Computed electron affinity, minimum direct gap, ionisation energy and surface energy for a set of films with (110) faces

For 7 films with (110) faces, the electron affinity, minimum direct gap, ionisation energy and surface energy are given in the following table. The values were obtained from calculations with PBEsol in GPAW 26.7.0.

```
crystal	crystal structure	film	electron affinity (eV)	minimum direct gap (eV)	ionisation energy (eV)	surface energy (J/m²)
RbAuO(110)	I4/mmm	7.0 Å	1.8	1.554	3.285	0.2
NaAgO(110)	I4/mmm	13.2 Å	2.5	1.469	3.976	0.3
CdGeAs2(110)	I-42d	6.3 Å	4.8	0.455	5.105	0.6
Li2S(110)	antifluorite	8.1 Å	1.8	3.533	5.349	0.6
Cs2RbI3(110)	I4/mmm	15.1 Å	1.6	3.892	5.507	0.1
TiSiO4(110)	Imm2	9.7 Å	5.3	0.884	6.222	1.3
HfSnS4(110)	Imma	10.2 Å	5.1	1.133	6.227	0.4
```

For TiSiO4(110), the surface energy is highest in the table, at 1.3 J/m². For Cs2RbI3(110), it is lowest, at 0.1 J/m². When the crystals are compared in pairs, the one with the larger electron affinity usually also has the higher surface energy. The trend does not hold everywhere. Compared with Li2S(110), NaAgO(110) has a larger electron affinity (2.5 eV against 1.8 eV), but its surface energy is lower (0.3 J/m² against 0.6 J/m²).